Summary of mean nearest-neighbour distance and formation energy across crystals of space group C2/m

Below are 9 crystals of space group C2/m with their mean nearest-neighbour distance and formation energy. All values were calculated with PBEsol in VASP 6.6.1.

\begin{tabular}{lrr}
\hline
crystal & mean nearest-neighbour distance (Å) & formation energy (eV/atom) \\
\hline
Nb3CN2 & 2.184 & -1.044 \\
Al2PtRh & 2.579 & -0.763 \\
CsYNi4As4 & 2.463 & -0.528 \\
NbMo3O8 & 1.971 & -2.165 \\
Zr5SnN6 & 2.292 & -1.448 \\
Na2Cu2TeO6 & 2.014 & -1.180 \\
SiSnPb & 2.591 & 0.243 \\
NiRu2 & 2.539 & 0.086 \\
K4AgAuP2 & 2.852 & -0.408 \\
\hline
\end{tabular}

There is a general tendency for the formation energy to be higher where the mean nearest-neighbour distance is larger. Take Al2PtRh and CsYNi4As4, which do not fit: the mean nearest-neighbour distance of Al2PtRh is larger (2.579 Å, against 2.463 Å for CsYNi4As4), whilst its formation energy is lower (-0.763 eV/atom, against -0.528 eV/atom). With a mean nearest-neighbour distance of 2.579 Å, Al2PtRh is very close to SiSnPb at 2.591 Å. Their formation energy is another matter, at -0.763 eV/atom and 0.243 eV/atom respectively. Of all the crystals here, SiSnPb has the highest formation energy (0.243 eV/atom) and NbMo3O8 the lowest (-2.165 eV/atom). Calculations of this kind can't tell us whether all of these crystals can actually be made, and some of them exist only on paper.